# Outward shift of the neighbours and density of states near the Fermi level for iron vacancies

Below are the outward shift of the neighbours and density of states near the Fermi level of 6 iron vacancies, as calculated using PBEsol in GPAW 26.7.0.

| crystal | crystal structure | defect | mean outward shift of neighbours (Å) | DOS within 0.4 eV of the Fermi level (states/eV per atom) |
|---|---|---|---|---|
| MnFe | CsCl type | Fe vacancy, cell of 31 atoms | -0.1 | 1.40 |
| Fe7Ru | Im-3m | Fe vacancy (next to 8 Fe), cell of 31 atoms | -0.1 | 1.04 |
| LiFeP | P4/nmm | Fe vacancy, cell of 23 atoms | 0.0 | 0.49 |
| Al6Fe | Cmcm | Fe vacancy, cell of 27 atoms | 0.0 | 0.41 |
| BaAl9Fe2 | P6/mmm | Fe vacancy, cell of 23 atoms | 0.0 | 0.42 |
| LaFe4P12 | Im-3 | Fe vacancy, cell of 33 atoms | 0.0 | 0.22 |

On the whole, crystals with a larger outward shift of the neighbours have a lower density of states near the Fermi level.